## Mean nearest-neighbour distance, lattice thermal conductivity at 300 K and lattice parameter c of crystals of space group Cmc2_1

The following table contains mean nearest-neighbour distance, lattice thermal conductivity at 300 K and lattice parameter c for 8 crystals of space group Cmc2_1. The values were calculated with UPET 0.3.1 at the PET-OMat-S level. Unlike the other values, the mean atomic mass follows from the chemical formula.

| crystal | mean nearest-neighbour distance (Å) | mean atomic mass (u) | lattice thermal conductivity at 300 K (W/(m K)) | c (Å) |
|---|---|---|---|---|
| Ag2SnTe3 | 2.7985 | 119.54 | 1 | 7.573 |
| Ag2GeTe3 | 2.6895 | 111.86 | 1 | 7.399 |
| MgZn2Te3 | 2.7000 | 89.64 | 8 | 7.260 |
| MgZn2S3 | 2.3740 | 41.87 | 13 | 6.357 |
| Al3P2N | 2.0809 | 26.15 | 51 | 5.848 |
| MgZn2O3 | 1.9955 | 33.84 | 25 | 5.267 |
| Al2O3 | 1.7382 | 20.39 | 30 | 4.982 |
| Si2N2O | 1.6770 | 20.04 | 71 | 4.891 |

Where the mean atomic mass is higher, the lattice thermal conductivity at 300 K is, as a rule, lower. An exception is formed by Al3P2N and Al2O3: the mean atomic mass of Al3P2N (26.15 u) is higher than that of Al2O3 (20.39 u), yet its lattice thermal conductivity at 300 K (51 W/(m K)) is higher than that of Al2O3 (30 W/(m K)).